### Comparing point defects in crystals that contain oxygen by distance to the site's neighbours and gap between filled and empty levels

What follows is a set of 6 point defects in crystals that contain oxygen, with the distance to the site's neighbours and gap between filled and empty levels of each worked out by calculation with PBEsol in VASP.

| crystal | crystal structure | defect | mean distance to neighbours (Å) | gap between filled and empty levels (eV) |
|---|---|---|---|---|
| YTaO4 | P2/c | La-doped, cell of 24 atoms | 2.45 | 3.9 |
| In2Cd3SnO8 | Cm | Ga-doped, cell of 28 atoms | 2.32 | 0.1 |
| Mg4ZnO5 | R-3m | Li-doped, cell of 40 atoms | 2.14 | 0.0 |
| CdTiO3 | R-3 | 16.7% N | 1.98 | 0.2 |
| TiZnO3 | R3c | 25% Al | 1.93 | 0.0 |
| MgZnO2 | C2 | Al-doped, cell of 36 atoms | 1.81 | 0.0 |

The distance to the site's neighbours and the gap between filled and empty levels move together for most of these crystals, a larger distance to the site's neighbours generally coming with a larger gap between filled and empty levels. One pair that breaks the pattern is Ga-doped In2Cd3SnO8 and CdTiO3 with 16.7% N. Although Ga-doped In2Cd3SnO8 has a larger distance to the site's neighbours (2.32 Å, compared with 1.98 Å for CdTiO3 with 16.7% N), its gap between filled and empty levels is smaller (0.1 eV, compared with 0.2 eV). Those 3 crystals that contain zinc come out at 0.0 eV for the mean gap between filled and empty levels, and the remaining crystals at 1.4 eV.